Density and minimum direct gap of crystals of four elements

10 crystals of four elements were calculated with r2SCAN+rVV10 in VASP. The table gives their density and minimum direct gap.

| crystal | structure | density (g/cm³) | minimum direct gap (eV) |
|---|---|---|---|
| SrSc2B2O7 | R32 | 2.6 | 4.82 |
| Rb2CaH2Cl2 | P4/mmm | 2.4 | 4.18 |
| CuAgC4N6 | Amm2 | 3.2 | 2.45 |
| MgPbTeSe | P3m1 | 5.0 | 1.95 |
| ZnCdPb2O4 | P4mm | 8.6 | 1.85 |
| Sc2AlInN4 | Cmmm | 5.5 | 1.31 |
| Ge8Te3Se4S | Pm | 5.4 | 0.83 |
| Y6ScGaN8 | P2/m | 5.8 | 0.72 |
| TiSn2Se3S3 | Cm | 4.8 | 0.70 |
| GeSb2Te3Se | Pm | 6.2 | 0.42 |

ZnCdPb2O4 has the highest density in the table, 8.6 g/cm³, and Rb2CaH2Cl2 the lowest, 2.4 g/cm³. The density and the minimum direct gap tend to move in opposite directions across the table. The trend breaks for ZnCdPb2O4 and TiSn2Se3S3. Although the density of ZnCdPb2O4 is higher, at 8.6 g/cm³ against 4.8 g/cm³, its minimum direct gap of 1.85 eV is larger than the 0.70 eV of TiSn2Se3S3.